Manganese-doped crystals, with calculated change in volume per atom and distance to the site's neighbours

For 12 manganese-doped crystals, the change in volume per atom and distance to the site's neighbours given here were computed at the PBEsol level using VASP 6.6.1.

| crystal | crystal structure | defect | change in volume (%) | mean distance to neighbours (Å) |
|---|---|---|---|---|
| TiNbH4 | R-3m | Mn-doped, cell of 24 atoms | -2.85 | 1.79 |
| OsB2 | Pmmn | Mn-doped, cell of 24 atoms | -2.05 | 2.14 |
| NaTlF2 | R-3m | Mn-doped, cell of 28 atoms | -1.36 | 2.09 |
| MoC | WC type | Mn-doped, cell of 36 atoms | -1.15 | 2.13 |
| TiTaC2 | P4/mmm | Mn-doped, cell of 32 atoms | -0.73 | 2.16 |
| CoSi | CsCl type | Mn-doped, cell of 32 atoms | -0.09 | 2.38 |
| CoNi3Si8 | Pm-3m | Mn-doped, cell of 24 atoms | -0.01 | 2.30 |
| NaLiTaNbO6 | R3 | Mn-doped, cell of 40 atoms | 0.35 | 2.22 |
| GaAlN2 | P3m1 | Mn-doped, cell of 48 atoms | 0.43 | 1.96 |
| ZnCo2S4 | spinel | Mn-doped, cell of 28 atoms | 0.77 | 2.28 |
| TlCu2Te2 | I4/mmm | Mn-doped, cell of 25 atoms | 0.82 | 2.72 |
| CoCu2SnS4 | I-42m | Mn-doped, cell of 32 atoms | 0.84 | 2.33 |

Among the crystals listed, Mn-doped CoCu2SnS4 has the largest change in volume per atom, at 0.84 %, while Mn-doped TiNbH4 has the smallest, at -2.85 %. Crystals with a larger change in volume per atom tend to have a larger distance to the site's neighbours as well, although the trend is not without exceptions. The trend does not hold for Mn-doped GaAlN2 and Mn-doped TiTaC2. Although the change in volume per atom of Mn-doped GaAlN2 is larger (0.43 % compared with -0.73 %), its distance to the site's neighbours of 1.96 Å is smaller than the 2.16 Å of Mn-doped TiTaC2. Averaged over the 4 crystals that contain cobalt, the change in volume per atom is 0.38 %. The remaining crystals average -0.82 %.